**Minimum direct gap, volume per atom and formation energy across crystals that contain chlorine**

Here are 13 crystals that contain chlorine, each with its minimum direct gap, volume per atom and formation energy as calculated with r2SCAN+D3(BJ) in VASP.

| crystal | minimum direct gap (eV) | volume per atom (Å³) | formation energy (eV/atom) |
|---|---|---|---|
| La2SeCl2F2 (R-3m) | 3.1 | 22.46 | −3.3976 |
| Na2CdCl2F2 (P4/mmm) | 4.6 | 23.45 | −2.1305 |
| Mg3ICl5 (P31m) | 5.6 | 24.75 | −2.0616 |
| SrPbCl4 (P4/nmm) | 4.0 | 27.10 | −2.0036 |
| MgZnCl4 (P-4m2) | 4.8 | 24.53 | −1.7343 |
| TaI2Cl2 (Immm) | 1.4 | 30.32 | −1.2370 |
| Bi2IClO2 (Pmn2_1) | 2.4 | 22.82 | −1.2264 |
| ZnGeCl6 (C2) | 3.0 | 22.92 | −1.1189 |
| BiTeCl (P6_3mc) | 1.5 | 33.06 | −0.7012 |
| HgCl2 (fluorite) | 1.4 | 23.80 | −0.5719 |
| Te3Cl2 (P2_1/c) | 1.6 | 30.97 | −0.4028 |
| Se3Cl2 (P2_1/c) | 1.9 | 26.18 | −0.2527 |
| S3Cl2 (P2_1/c) | 2.1 | 23.39 | −0.1866 |

Here is a series in which a single element moves down its group: S3Cl2 2.1 eV, Se3Cl2 1.9 eV, Te3Cl2 1.6 eV. The minimum direct gap goes down at every step. Where the formation energy is higher, the minimum direct gap is usually smaller. Compare S3Cl2 and TaI2Cl2. The formation energy is −0.1866 eV/atom for S3Cl2 and −1.2370 eV/atom for TaI2Cl2, so S3Cl2 has the higher formation energy. Still, its minimum direct gap of 2.1 eV is larger than the 1.4 eV of TaI2Cl2.